### Calculated lattice parameter b, lattice parameter a and formation energy of crystals of space group Fmm2 that contain chlorine

For 6 crystals of space group Fmm2 that contain chlorine, the lattice parameter b, lattice parameter a and formation energy were calculated with SevenNet-0 using SevenNet, and the results are given below.

\begin{tabular}{lrrr}
\hline
crystal & b (Å) & a (Å) & formation energy (eV/atom) \\
\hline
Cd3Br3ClF2 & 11.146 & 8.6469 & -1.286 \\
K2ReI3Cl3 & 11.188 & 10.4419 & -1.071 \\
Rb2HfI3Cl3 & 11.739 & 10.5711 & -1.724 \\
Cs2HgPdI3Cl3 & 11.886 & 10.8823 & -1.081 \\
K2Au2I3Cl3 & 11.035 & 11.3345 & -0.933 \\
Cs2HgPdI5Cl & 12.053 & 12.3589 & -0.979 \\
\hline
\end{tabular}

The lattice parameter a and the formation energy tend to rise together: a larger lattice parameter a usually goes with a higher formation energy. Rb2HfI3Cl3 departs from this pattern relative to Cd3Br3ClF2. Its lattice parameter a is larger, 10.5711 Å against 8.6469 Å, while its formation energy is lower, -1.724 eV/atom against -1.286 eV/atom.